The table lists maximum atomic spin moment and maximum gap near the Fermi level for 13 point defects in crystals that contain oxygen. All values were calculated with optB88-vdW in SIESTA 5.4.2. Structures come from an earlier relaxation with PBE.

```
crystal    crystal structure                                      defect  max. spin moment of an atom (μB)  max. gap near the Fermi level (eV)
Sc2TaNbO8                 P2  Sc vacancy (site 2 of 2), cell of 23 atoms                             0.899                                3.34
Li2TaNbO6                 R3         Li-on-Ta antisite, cell of 40 atoms                             0.897                                2.56
GeO2                P4_2/mnm                   N-doped, cell of 24 atoms                             0.726                                0.70
HfO2                  Pca2_1                   N-doped, cell of 24 atoms                             0.661                                2.81
Zr2HfTiO8              I-42m                  Nb-doped, cell of 24 atoms                             0.563                                3.03
NaLaSeO                  R3m                  As-doped, cell of 52 atoms                             0.561                                1.56
ZrHfO4                 P-4m2                   N-doped, cell of 24 atoms                             0.549                                2.73
MgZnGeO4                C2/m                                     12.5% N                             0.519                                1.60
Al2O3                   R-3c                  Pb-doped, cell of 40 atoms                             0.273                                3.02
BPO4                     I-4                  Si-doped, cell of 30 atoms                             0.201                                7.08
MgGaInO4                 R3m                  Li-doped, cell of 28 atoms                             0.197                                1.76
ZnWO4                   P2/c                   V-doped, cell of 24 atoms                             0.152                                2.39
Sr3LiSbO6               R-3c         Li-on-Sr antisite, cell of 44 atoms                             0.068                                3.02
```

Across these crystals, maximum atomic spin moment does not follow maximum gap near the Fermi level in any clear way. The Sc vacancy in Sc2TaNbO8 has the largest maximum atomic spin moment in the table, 0.899 μB. The Li-on-Sr antisite in Sr3LiSbO6 has the smallest, 0.068 μB.